Here are calculated effective electron mass and minimum direct gap for 10 crystals of four elements. The calculations were done with optB88-vdW in SIESTA. Structure relaxation was done earlier with PBE, and I kept those structures here.

```
crystal,structure,electron mass (mₑ),minimum direct gap (eV)
SrHf2PbO6,I4mm,0.422,3.567
MgCdW2O8,P2,2.307,3.037
Rb2ScAgBr6,Fm-3m,0.505,2.891
Zr2HfSiO8,Cmmm,0.798,2.410
K2TaNbO6,P4mm,0.409,2.335
Zn2Al3InO8,Cm,0.293,2.270
LiPb2IO6,Fm-3m,0.792,2.034
Ga2BAsN4,Pm,0.419,1.673
Si2GeSn3N8,Pm,0.233,1.117
SrSn2PbO6,I4mm,0.190,0.598
```

Where the effective electron mass is larger, the minimum direct gap is usually larger too. One case against the trend: for Zr2HfSiO8 the effective electron mass is 0.798 mₑ and the minimum direct gap is 2.410 eV, for SrHf2PbO6 the effective electron mass is 0.422 mₑ and the minimum direct gap is 3.567 eV. The larger effective electron mass here comes with the smaller minimum direct gap.

LiPb2IO6 and K2TaNbO6 likewise do not fit. Of the two, LiPb2IO6 has the larger effective electron mass, 0.792 mₑ as opposed to 0.409 mₑ, yet I get a minimum direct gap of 2.034 eV for LiPb2IO6, which is smaller than the 2.335 eV of K2TaNbO6. The largest minimum direct gap in the table belongs to SrHf2PbO6 (3.567 eV), the smallest to SrSn2PbO6 (0.598 eV).